**A survey of substitution energy and change in volume per atom in point defects in crystals that contain sulfur**

The table below lists the substitution energy and change in volume per atom of 12 point defects in crystals that contain sulfur, all calculated with MACE-MPA-0+D3(BJ) in MACE.

| crystal | crystal structure | defect | substitution energy (eV) | change in volume (%) |
|---|---|---|---|---|
| ZnHgS2 | P3m1 | Ag-doped, cell of 32 atoms | 0.5 | −0.8 |
| MoTeS | P-3m1 | N-doped, −0.8% biaxial strain in the (0001) plane, cell of 24 atoms | 2.1 | −0.9 |
| Mo4SeS7 | Pm | Bi-doped, cell of 24 atoms | 6.0 | 3.0 |
| Mg3SeS2 | P-3m1 | Te-doped, cell of 24 atoms | 1.6 | 2.4 |
| HfSn3S8 | Cm | Bi-doped, cell of 24 atoms | 1.2 | 1.4 |
| WMo3Se2S6 | Pmm2 | Br-doped, cell of 24 atoms | 0.5 | 1.8 |
| HfS2 | CdI2 type | Sc-doped, +3% biaxial strain in the (0001) plane, cell of 27 atoms | 0.0 | −1.1 |
| Hf2SeS3 | P3m1 | Cl-doped, cell of 24 atoms | −0.3 | 0.4 |
| Sn2SeS3 | P3m1 | Br-doped, cell of 24 atoms | −0.2 | 3.1 |
| TiSnSeS3 | P3m1 | Zr-doped, cell of 36 atoms | −0.8 | 1.2 |
| WMo3S8 | P-6m2 | Ga-doped, cell of 48 atoms | 2.9 | 0.6 |
| ZrHf2S6 | P-3m1 | Cl-doped, cell of 36 atoms | −0.7 | 0.5 |

The substitution energy is highest for Bi-doped Mo4SeS7 (6.0 eV) and lowest for Zr-doped TiSnSeS3 (−0.8 eV). No clear connection between the change in volume per atom and the substitution energy emerges from these data. A useful split is between the 4 crystals that contain molybdenum and the others. The mean substitution energy is 2.9 eV for the former and 0.2 eV for the latter.

We treat the defects as neutral, and take the pure elements as the source and sink of the exchanged atoms.